This section reports calculated values of the minimum direct gap and ionisation energy for 9 films with (311) faces. All calculations were carried out in Quantum ESPRESSO at the PBEsol level.

```
crystal       crystal structure                     film  minimum direct gap (eV)  ionisation energy (eV)
CaCl2(311)             fluorite                   10.0 Å                      5.2                     8.0
SrF2(311)              fluorite                   10.4 Å                      5.5                     6.9
Si(311)                 diamond          9.8 Å, H-capped                      1.3                     5.0
Li9AgO5(311)                  –  14 Å, Ag at the surface                      1.1                     4.8
Sn(311)                 diamond         11.8 Å, H-capped                      0.5                     4.7
Li2O(311)          antifluorite                   18.0 Å                      3.0                     4.2
Na2Te(311)         antifluorite                    8.7 Å                      1.4                     3.9
Li9CuO5(311)                  –  14 Å, Cu at the surface                      2.1                     3.3
NaLi9O5(311)                  –  14 Å, Na at the surface                      1.6                     2.9
```

The crystals CaCl2(311) and NaLi9O5(311) mark the two ends of the range in ionisation energy, with 8.0 eV and 2.9 eV, respectively. Knowledge of the ionisation energy of a crystal in this table gives little indication of its minimum direct gap. Separating out the 4 crystals that contain oxygen gives a mean ionisation energy of 3.8 eV for this subset and 5.7 eV for the others.